Results for crystals that contain germanium: net spin moment per atom, volume per atom and formation energy

We calculate the net spin moment per atom, volume per atom and formation energy of 18 crystals that contain germanium with PBE, using VASP, and collect the results in the table below.

```
crystal,net moment per atom (μB),volume per atom (Å³),formation energy (eV/atom)
Fe4Ge6Pb (I-42m),0.175,15.86,-0.01
FeNiGe (P6_3/mmc),0.779,12.24,-0.16
CoPdGe (P-62m),0.268,13.75,-0.25
Na2CuGe2O6 (P2_1/c),0.091,14.91,-1.53
Mn4Co11Ge5 (R-3m),1.198,11.72,-0.21
Y2Co12Ge7 (P-6),0.146,13.52,-0.33
Co6AuGe4 (R-3m),0.000,12.85,0.00
Mn6AgGe4 (R-3m),1.318,14.11,0.01
MnGeS2 (C2/m),0.000,18.61,-0.35
Sr2MnInGe2 (Pnma),0.616,25.33,-0.34
Mn2CoGeB (I4/mcm),0.454,11.21,-0.06
Sc4Ni2Pt5Ge2 (Pbam),0.000,16.30,-0.89
TiGe3 (Pm-3n),0.087,17.35,0.02
Mn6Co16Ge7 (Fm-3m),1.208,12.60,-0.06
GaNi2Ge4 (P4/mbm),0.000,15.79,0.09
Ca2Fe2Ge (C2),0.000,20.62,0.02
Ti9Co4NiGe8 (Immm),0.000,14.81,-0.56
MnIrGe (Pnma),1.233,15.07,-0.22
```

We find no clear connection between the net spin moment per atom and the formation energy here. The formation energy spans from -1.53 eV/atom for Na2CuGe2O6 to 0.09 eV/atom for GaNi2Ge4.